**Values of densities of states near the Fermi level for crystals that contain lanthanum**

The following table covers 8 crystals that contain lanthanum. It shows their calculated densities of states near the Fermi level, obtained with MS2 in VASP. These results rest on structures relaxed with r2SCAN, which is another method than the one used here. Keep in mind that the mean atomic mass is fixed by the formula. It is not an outcome of the calculations.

| crystal | structure | mean atomic mass (u) | DOS within 0.2 eV of the Fermi level (states/eV per atom) |
|---|---|---|---|
| LaAu | Cmcm | 167.94 | 0.720 |
| La3Tl | Cu3Au type | 155.28 | 1.362 |
| La2In3Pt3 | Amm2 | 150.94 | 0.488 |
| LaAu2Si2 | I4/mmm | 117.80 | 0.266 |
| LaY | P3m1 | 113.91 | 1.540 |
| LaNi2Sn2 | I4/mmm | 98.74 | 0.774 |
| La2Ni3 | Cmce | 90.78 | 0.812 |
| NaLaNb2O6 | P4/mmm | 44.37 | 0.283 |

We find no clear trend connecting density of states near the Fermi level and mean atomic mass for these crystals.